### Crystals that contain lutetium: calculated Poisson's ratios

We calculated the Poisson's ratios of 15 crystals that contain lutetium with SevenNet-0+D3(BJ) in SevenNet. The results are collected in the table. Unlike the other columns, the mean atomic mass requires no calculation beyond the formula.

| crystal | mean atomic mass (u) | Poisson's ratio |
|---|---|---|
| LuGaO3 (C2/m) | 58.54 | 0.3236 |
| Lu2AlGaO6 (Cm) | 54.26 | 0.3304 |
| LuTaO4 (P2_1) | 69.99 | 0.2912 |
| LiLuF4 (P2/c) | 42.98 | 0.3971 |
| Lu4NbGaO10 (Cc) | 63.91 | 0.3068 |
| LuScSi2O7 (C2) | 35.28 | 0.3106 |
| Lu2InN3 (Immm) | 84.46 | 0.2725 |
| LuGa2InO6 (P-3m1) | 52.52 | 0.3241 |
| Lu4Ti3O12 (R-3) | 54.50 | 0.2667 |
| LuTlAsCl (R3m) | 122.43 | 0.3283 |
| LuIn3O6 (R3) | 61.54 | 0.3388 |
| LuSbO4 (P2_12_12) | 60.12 | 0.3288 |
| LuAl2GaO6 (C2/m) | 39.47 | 0.2848 |
| Lu2AlGaO6 (R3) | 54.26 | 0.3121 |
| La2LuTaO7 (Cmmm) | 67.79 | 0.2893 |

In this table, the mean atomic mass and the Poisson's ratio show no clear relation.